## Computed volume per atom and formation energy of crystals that contain tantalum

The table below lists the volume per atom and formation energy of 11 crystals that contain tantalum. All values were calculated with PBE in the unnamed code. Not all crystals in this list are known to be makeable, and calculations like these cannot settle that. Some exist only on paper.

<table>
<tr><th>crystal</th><th>structure</th><th>volume per atom (Å³)</th><th>formation energy (eV/atom)</th></tr>
<tr><td>TaWMo2N4</td><td>Pmm2</td><td>10.41</td><td>-0.46</td></tr>
<tr><td>Ta3Mo3N4</td><td>P4mm</td><td>11.72</td><td>-0.72</td></tr>
<tr><td>TaAlO4</td><td>Cmc2_1</td><td>12.25</td><td>-2.70</td></tr>
<tr><td>Ta4Sb3AsO16</td><td>P2</td><td>14.02</td><td>-2.19</td></tr>
<tr><td>TaNbC</td><td>P2_1/m</td><td>14.07</td><td>-0.60</td></tr>
<tr><td>Ta2Al</td><td>P4_2/mnm</td><td>17.19</td><td>-0.25</td></tr>
<tr><td>ScTaNb2Re2</td><td>Imm2</td><td>18.13</td><td>-0.14</td></tr>
<tr><td>Ta3Nb3Sb2</td><td>Pmm2</td><td>18.57</td><td>-0.19</td></tr>
<tr><td>TaGeSnC</td><td>Pmm2</td><td>19.96</td><td>0.55</td></tr>
<tr><td>LiYTa</td><td>P6_3/mmc</td><td>21.14</td><td>0.44</td></tr>
<tr><td>TaNb3Sb4</td><td>Cm</td><td>21.44</td><td>-0.11</td></tr>
</table>

- The volume per atom ranges from 10.41 Å³ for TaWMo2N4 to 21.44 Å³ for TaNb3Sb4.
- Broadly, the volume per atom follows the formation energy: a higher formation energy mostly goes with a larger volume per atom.
- One exception is TaWMo2N4. Its formation energy is higher than that of Ta4Sb3AsO16 (-0.46 eV/atom against -2.19 eV/atom), yet its volume per atom is smaller (10.41 Å³ against 14.02 Å³).
- Another case that does not follow the tendency involves TaGeSnC and TaNb3Sb4. With 0.55 eV/atom, the formation energy of TaGeSnC is higher than the -0.11 eV/atom of TaNb3Sb4, while the volume per atom of TaGeSnC is smaller, 19.96 Å³ against 21.44 Å³.